### Change in volume per atom and distance to the site's neighbours of point defects in crystals that contain indium

Values: change in volume per atom and distance to the site's neighbours of 13 point defects in crystals that contain indium, obtained from PET-OMat-S calculations run in UPET 0.3.1.

| crystal | crystal structure | defect | change in volume (%) | mean distance to neighbours (Å) |
|---|---|---|---|---|
| InPd3 | I4/mmm | Ni-doped, cell of 32 atoms | -0.778 | 2.8131 |
| GaInSbAs | R3m | Sn-doped, cell of 28 atoms | -0.405 | 2.7464 |
| ScIn3S6 | R3 | As-doped, cell of 30 atoms | 1.379 | 2.7217 |
| GaIn3As4 | R3m | Hg-doped, cell of 32 atoms | 0.961 | 2.6761 |
| GaIn2P3 | I-4m2 | Cd-doped, −1% biaxial strain in the (001) plane, cell of 30 atoms | 0.781 | 2.5606 |
| MgHfIn2O6 | P-3m1 | Bi-doped, cell of 40 atoms | 2.549 | 2.4332 |
| AlInAs2 | Cm | Si-doped, cell of 24 atoms | -2.233 | 2.4258 |
| Al2Ga3In2As7 | Cm | Ni-doped, cell of 28 atoms | -1.613 | 2.3552 |
| In3AsP2 | Cm | 16.7% Ru | -5.940 | 2.3329 |
| AlInCdO4 | R3m | 6.25% Cl, +1.5% biaxial strain in the (0001) plane | 4.357 | 2.3309 |
| Al5Ga2InN8 | P-42m | Cd-doped, cell of 32 atoms | 3.168 | 2.1804 |
| InAlN2 | P3m1 | 25% C | 2.109 | 2.1366 |
| Ga5InN6 | P3m1 | 20% Si | -1.213 | 1.9019 |

No clear link between change in volume per atom and distance to the site's neighbours appears in these values. For the 5 crystals that contain arsenic, the change in volume per atom averages -1.846 %. For the others it averages 1.544 %.